Crystals of space group Cmc2_1: volume per atom, band gap and minimum optical phonon frequency

The table lists the volume per atom, band gap and minimum optical phonon frequency of 8 crystals of space group Cmc2_1, calculated with HSE06 in the unnamed code.

| crystal | volume per atom (Å³) | band gap (eV) | min. optical phonon at Γ (cm⁻¹) |
|---|---|---|---|
| YTaO4 | 13.172 | 5.20 | 75 |
| LuTaO4 | 13.094 | 5.18 | 70 |
| ScTaO4 | 12.668 | 5.14 | 40 |
| Ga3PN2 | 13.858 | 2.90 | 116 |
| Cu2SiS3 | 17.857 | 2.50 | 65 |
| Ga3AsN2 | 14.374 | 2.33 | 103 |
| Ga3SbN2 | 15.567 | 1.33 | 87 |
| MoP2 | 14.394 | 0.00 | 224 |

Cu2SiS3 has the largest volume per atom in the table, 17.857 Å³, and ScTaO4 the smallest, 12.668 Å³. A larger band gap mostly goes with a smaller volume per atom in this table. Against this tendency, YTaO4 has a larger band gap than ScTaO4 (5.20 eV against 5.14 eV) and still a larger volume per atom (13.172 Å³ against 12.668 Å³). Averaged over the 3 crystals that contain oxygen, the volume per atom is 12.978 Å³, compared with 15.210 Å³ for the rest. For Ga3PN2 13.858 Å³, Ga3AsN2 14.374 Å³, Ga3SbN2 15.567 Å³, where a single element moves down its group, the volume per atom rises every time.